The effective electron mass and band gap of crystals that contain bromine

For 15 crystals that contain bromine, the effective electron mass and band gap were computed with PBE in GPAW, and the results appear in the table. The structures used here had first been relaxed with PBEsol. Unlike the other columns, the mean atomic mass required no calculation beyond the formula.

\begin{tabular}{lrrrr}
\hline
crystal & structure & electron mass (mₑ) & band gap (eV) & mean atomic mass (u) \\
\hline
Na5Br2Cl3 & Immm & 0.360 & 4.377 & 38 \\
Mg2PBr & P-6m2 & 0.311 & 0.741 & 40 \\
Sr2BBrN2 & R-3m & 0.380 & 2.529 & 49 \\
Cu4BrN & P-43m & 0.481 & 0.821 & 58 \\
Rb2Sn2BrCl5 & Cmmm & 0.206 & 0.664 & 67 \\
Cs2Ge2Br3Cl3 & P4mm & 0.130 & 0.541 & 76 \\
Rb2LiRhBr6 & P-3m1 & 1.028 & 1.430 & 76 \\
ZrZnBr6 & R-3 & 0.908 & 1.764 & 80 \\
Cs2Sn2Br3Cl3 & P4mm & 0.419 & 0.757 & 85 \\
Rb2PdBr4 & P4/mmm & 0.799 & 1.256 & 85 \\
Cs2CdSnBr5Cl & Amm2 & 0.286 & 0.534 & 93 \\
InSnBr3 & Pnma & 0.331 & 1.786 & 95 \\
Sb3Se4Br & C2/m & 0.250 & 0.708 & 95 \\
Rb2Au2IBr5 & P1 & 0.139 & 0.305 & 109 \\
Au2BrCl & I4\_1md & 0.682 & 1.898 & 127 \\
\hline
\end{tabular}

The effective electron mass ranged from 0.130 mₑ for Cs2Ge2Br3Cl3 to 1.028 mₑ for Rb2LiRhBr6. Broadly, the crystals with the larger band gaps were also those with the larger effective electron masses. Not every pair followed this tendency. Na5Br2Cl3 had the larger band gap (4.377 eV against 1.430 eV for Rb2LiRhBr6), yet its effective electron mass was smaller: 0.360 mₑ against 1.028 mₑ. Sr2BBrN2 and Rb2PdBr4 likewise went against the trend. With 2.529 eV, Sr2BBrN2 had a larger band gap than Rb2PdBr4 with 1.256 eV, while the effective electron mass of Sr2BBrN2, 0.380 mₑ, was smaller than that of Rb2PdBr4, 0.799 mₑ.